**Calculated density, mean nearest-neighbour distance and formation energy of crystals of space group P4/nmm**

Calculations with PBE in VASP 6.6.1 provided the density, mean nearest-neighbour distance and formation energy of 13 crystals of space group P4/nmm, which are presented in the following table. The mean atomic mass given in the table is not a calculated quantity. It follows directly from the chemical formula.

| crystal | density (g/cm³) | mean atomic mass (u) | mean nearest-neighbour distance (Å) | formation energy (eV/atom) |
|---|---|---|---|---|
| Mg3SiO5 | 3.115 | 20.11 | 1.81 | −2.76 |
| TaPO5 | 5.646 | 41.70 | 1.62 | −2.58 |
| CeAsP | 6.291 | 82.01 | 2.84 | −1.02 |
| InAlN2 | 6.417 | 42.45 | 2.05 | −0.28 |
| LiBeBi | 6.483 | 74.98 | 2.72 | −0.04 |
| YInN2 | 6.893 | 57.94 | 2.31 | −0.72 |
| ZnHgSb | 8.045 | 129.24 | 2.95 | 0.05 |
| CuBiSeO | 8.576 | 91.87 | 2.44 | −0.66 |
| NiCu | 8.912 | 61.12 | 2.49 | 0.02 |
| LuRh2As2 | 9.973 | 106.13 | 2.57 | −0.76 |
| WSiAs | 10.113 | 95.62 | 2.58 | −0.07 |
| VWN | 12.251 | 82.93 | 2.12 | −0.34 |
| Pt2As | 14.951 | 155.03 | 2.57 | −0.03 |

For most pairs of crystals in the table, the one with the larger mean nearest-neighbour distance also has the higher mean atomic mass. One departure from the trend concerns CeAsP and LuRh2As2. With 2.84 Å against 2.57 Å, CeAsP has the larger mean nearest-neighbour distance, but its mean atomic mass (82.01 u) is lower than that of LuRh2As2 (106.13 u). The tendency is also not borne out by LiBeBi and CuBiSeO. In this case the crystal with the larger mean nearest-neighbour distance, LiBeBi at 2.72 Å versus 2.44 Å, has the lower mean atomic mass, 74.98 u against 91.87 u.